Calculations with PBEsol in Quantum ESPRESSO give the elastic constant C44, volume per atom and elastic constant C33 of the 6 crystals of two elements shown in the table. The mean atomic mass column is derived from the formula of each crystal, not calculated.

\begin{tabular}{lrrrrr}
\hline
crystal & structure & C44 (GPa) & mean atomic mass (u) & volume per atom (Å³) & C33 (GPa) \\
\hline
MgI2 & P6\_3/mmc & 11.2 & 92.7 & 40.3 & 80.99 \\
MgTe & wurtzite & 9.8 & 76.0 & 33.4 & 56.18 \\
CdS & wurtzite & 14.9 & 72.2 & 24.8 & 94.37 \\
TiW2 & CdI2 type & 95.5 & 138.5 & 15.6 & 361.72 \\
PdPt & P4/mmm & 89.5 & 150.8 & 14.7 & 310.47 \\
SiO2 & P4\_2/mnm & 239.7 & 20.0 & 7.9 & 701.14 \\
\hline
\end{tabular}

Ranked by elastic constant C44 and ranked by elastic constant C33, the crystals appear in identical order. Of all entries, SiO2 has the highest elastic constant C44 (239.7 GPa) and MgTe the lowest (9.8 GPa).